Maximum atomic spin moment and gap between filled and empty levels: calculated values for point defects in crystals that contain tungsten

The 7 point defects in crystals that contain tungsten in this table are compared by maximum atomic spin moment and gap between filled and empty levels. The calculations used PBEsol and were run in SIESTA. The structures used here come from an earlier relaxation with r2SCAN.

```
crystal,crystal structure,defect,max. spin moment of an atom (μB),gap between filled and empty levels (eV)
SrWO4,I4_1/a,"W vacancy, cell of 23 atoms",1.5,1.694
WSnO4,P2_13,"Al-doped, cell of 24 atoms",0.6,1.282
Sc3Al3WO12,R3,"Al vacancy, cell of 37 atoms",0.7,0.816
BaWO4,I4_1/a,"Cl-doped, cell of 24 atoms",0.7,0.756
ZnWO4,P2/c,12.5% N,0.7,0.410
HfWO5,Cc,"Nb-doped, cell of 28 atoms",0.5,0.239
CaWO4,I4_1/a,"Bi-doped, cell of 48 atoms",0.2,0.000
```

The W vacancy in SrWO4 has the largest maximum atomic spin moment in the table (1.5 μB). The smallest maximum atomic spin moment is found for Bi-doped CaWO4 (0.2 μB). Sorted by gap between filled and empty levels, the crystals fall roughly into the same order by maximum atomic spin moment. A larger gap between filled and empty levels usually comes with a larger maximum atomic spin moment. Compare Al-doped WSnO4 (gap between filled and empty levels 1.282 eV, maximum atomic spin moment 0.6 μB) with Cl-doped BaWO4 (gap between filled and empty levels 0.756 eV, maximum atomic spin moment 0.7 μB). The gap between filled and empty levels is larger for Al-doped WSnO4, but the maximum atomic spin moment is smaller, contrary to the tendency.